For 20 crystals of space group Imma, the table gives the density, mean nearest-neighbour distance and formation energy as calculated with MACE-MPA-0 in MACE.

| crystal | density (g/cm³) | mean nearest-neighbour distance (Å) | formation energy (eV/atom) |
|---|---|---|---|
| In2TeN | 5.511 | 2.46 | 0.248 |
| CaMg | 1.679 | 3.48 | 0.017 |
| InTl | 9.029 | 3.46 | 0.012 |
| LuGaPb | 9.903 | 2.92 | -0.173 |
| ZrVMn | 7.083 | 2.60 | -0.207 |
| TiNbCoRu | 8.497 | 2.67 | -0.315 |
| FeCoB2 | 7.300 | 1.95 | -0.359 |
| CdPb3Te4 | 7.622 | 3.12 | -0.390 |
| AlCuPt | 11.558 | 2.51 | -0.432 |
| ScPdRu | 8.152 | 2.72 | -0.450 |
| BaCu2PbTe4 | 6.563 | 2.80 | -0.558 |
| ZrCrAgS4 | 4.319 | 2.47 | -0.919 |
| ScAl2InN4 | 5.396 | 2.13 | -0.958 |
| Zr3NbN4 | 7.338 | 2.24 | -1.554 |
| LiPTeO6 | 4.042 | 1.82 | -1.589 |
| MgZnSnO4 | 5.478 | 2.03 | -1.977 |
| SrNbO3 | 5.648 | 2.16 | -2.925 |
| CaTiO3 | 3.919 | 2.04 | -3.285 |
| LaNdZr2O7 | 6.026 | 2.18 | -3.607 |
| La2HfTiO7 | 6.787 | 2.10 | -3.614 |

The formation energy ranges from -3.614 eV/atom for La2HfTiO7 to 0.248 eV/atom for In2TeN. Crystals with a larger mean nearest-neighbour distance tend to have a higher formation energy as well, though not without exception.

CdPb3Te4 and In2TeN go against this tendency: CdPb3Te4 has the larger mean nearest-neighbour distance of the two (3.12 Å against 2.46 Å), yet its formation energy, -0.390 eV/atom, is lower than that of In2TeN, 0.248 eV/atom. Zr3NbN4 and FeCoB2 form a second exception: Zr3NbN4 has the larger mean nearest-neighbour distance (2.24 Å against 1.95 Å), yet its formation energy is lower (-1.554 eV/atom against -0.359 eV/atom).